Crystals of space group R3 that contain tin: Young's modulus and Poisson's ratio

UPET calculations at the PET-MAD-S 1.6 level gave the Young's modulus and Poisson's ratio of 8 crystals of space group R3 that contain tin shown in the table. The mean atomic mass given in the table is obtained from the formula, not from the calculations.

```
crystal	Young's modulus (GPa)	mean atomic mass (u)	Poisson's ratio
CuAuSn2	65.72	124.48	0.3676
CuPdSn2	66.20	101.85	0.3774
Cu3AuPd2Sn6	67.32	109.39	0.3720
Cu3Au2PdSn6	69.02	116.94	0.3646
Al3Pd4Sn	145.42	78.17	0.3254
Ru4GeSn3	162.89	104.13	0.3060
GeSn6C5	163.32	70.41	0.2508
Ge3Sn3N8	175.64	49.01	0.3046
```

For most crystals in the table, a higher Poisson's ratio corresponds to a lower Young's modulus. This does not hold for CuPdSn2 and CuAuSn2: CuPdSn2 has the higher Poisson's ratio of the two, 0.3774 compared with 0.3676, while its Young's modulus of 66.20 GPa is higher than the 65.72 GPa of CuAuSn2.